## Crystals of space group I4/mmm: maximum zone-centre phonon frequency without LO shift, shear modulus, mean nearest-neighbour distance and density

This page collects 14 crystals of space group I4/mmm together with their maximum zone-centre phonon frequency without LO shift, shear modulus, mean nearest-neighbour distance and density, which we calculated with PET-OMat-S using UPET 0.3.1.

| crystal | max. phonon at Γ, no LO shift (cm⁻¹) | shear modulus (GPa) | mean nearest-neighbour distance (Å) | density (g/cm³) |
|---|---|---|---|---|
| CaMnSb2 | 206.33 | 19.31 | 2.9139 | 5.595 |
| Al4In | 280.45 | 15.30 | 2.8758 | 3.946 |
| LaMn4Ga8 | 256.93 | 48.92 | 2.6651 | 7.276 |
| ThAl8Ni4 | 367.95 | 79.16 | 2.6071 | 5.871 |
| MoSi2 | 422.70 | 164.01 | 2.6022 | 6.208 |
| Co2Rh2Ru | 247.67 | 131.87 | 2.5601 | 10.989 |
| Ni2Cu2Rh | 269.24 | 64.43 | 2.5014 | 9.662 |
| Mn2CoNi12Pt | 281.85 | 88.04 | 2.4985 | 9.715 |
| AlGa2Fe9 | 359.19 | 42.03 | 2.4849 | 7.823 |
| Co5Ni4 | 264.91 | 97.03 | 2.4614 | 9.061 |
| Ti2NiSi6 | 375.02 | 84.32 | 2.4520 | 3.896 |
| BaZn2B2 | 422.25 | 39.45 | 2.4308 | 5.531 |
| HfTi2CN2 | 632.97 | 167.08 | 2.1229 | 8.138 |
| Mg2MnNi4RhC2 | 777.30 | 84.02 | 2.0751 | 6.717 |

As a rule of thumb for this table, a higher maximum zone-centre phonon frequency without LO shift goes along with a smaller mean nearest-neighbour distance, though not in every case. The tendency does not hold for ThAl8Ni4 and Co5Ni4. Although the maximum zone-centre phonon frequency without LO shift of ThAl8Ni4 is higher (367.95 cm⁻¹ against 264.91 cm⁻¹), its mean nearest-neighbour distance is larger than that of Co5Ni4 (2.6071 Å against 2.4614 Å).

Likewise, Al4In has a higher maximum zone-centre phonon frequency without LO shift than Co2Rh2Ru, with 280.45 cm⁻¹ against 247.67 cm⁻¹, and still its mean nearest-neighbour distance of 2.8758 Å is larger than the 2.5601 Å found for Co2Rh2Ru. Of all the crystals in the table, Mg2MnNi4RhC2 has the highest maximum zone-centre phonon frequency without LO shift at 777.30 cm⁻¹, while CaMnSb2 has the lowest at 206.33 cm⁻¹.